## Films that contain aluminium, calculated ionisation energy and minimum direct gap

The table lists ionisation energy and minimum direct gap for 19 films that contain aluminium, calculated with PBE in Quantum ESPRESSO 7.5.

| crystal | crystal structure | film | ionisation energy (eV) | minimum direct gap (eV) |
|---|---|---|---|---|
| CsAlBr4(001) | Pnma | 10.3 Å | 6.97 | 4.287 |
| AlH3(11-20) | R-3c | 4.5 Å | 6.38 | 3.044 |
| AlN(11-20) | – | 8 Å, Al at the surface | 5.65 | 2.690 |
| AlIn2AsP2(11-20) | P3m1 | 4.2 Å | 5.52 | 1.985 |
| Al2GaAs2P(010) | Imm2 | 18.0 Å | 5.24 | 1.593 |
| AlGa2As2P(010) | Imm2 | 8.0 Å | 5.15 | 1.467 |
| Al2AsP(100) | P-4m2 | 17.9 Å | 5.43 | 1.383 |
| Al2Ga2SbP2N(11-20) | – | 8 Å, N at the surface | 5.25 | 1.307 |
| AlGa2SbP2(11-20) | P3m1 | 8.1 Å | 5.05 | 1.284 |
| GaAlSb2(11-20) | R3m | 8.8 Å | 4.70 | 1.023 |
| Al4SbAs3(010) | Cm | 10.4 Å | 5.15 | 0.982 |
| AlGaPN(11-20) | R3m | 7.1 Å | 5.41 | 0.980 |
| AlSb(11-20) | wurtzite | 6.6 Å | 5.03 | 0.917 |
| AlGaTlP3(010) | Imm2 | 6.0 Å | 5.16 | 0.891 |
| AlGaCu2O4(010) | C2/m | 4.4 Å | 4.72 | 0.789 |
| AlGa2Sb2As(010) | – | 9 Å, As at the surface | 4.66 | 0.775 |
| HfAlN2F(11-20) | P-6m2 | 8.3 Å | 3.96 | 0.535 |
| AlGaAsN(11-20) | P3m1 | 7.2 Å | 5.02 | 0.514 |
| AlInSbAs(11-20) | R3m | 6.5 Å | 4.93 | 0.329 |

Ionisation energy ranges from 3.96 eV for HfAlN2F(11-20) to 6.97 eV for CsAlBr4(001). By and large, the crystals with the higher ionisation energy are also those with the larger minimum direct gap. Compare AlGaPN(11-20) with AlGa2As2P(010). With 5.41 eV, AlGaPN(11-20) has the higher ionisation energy (against 5.15 eV), yet its minimum direct gap of 0.980 eV is smaller than the 1.467 eV of AlGa2As2P(010).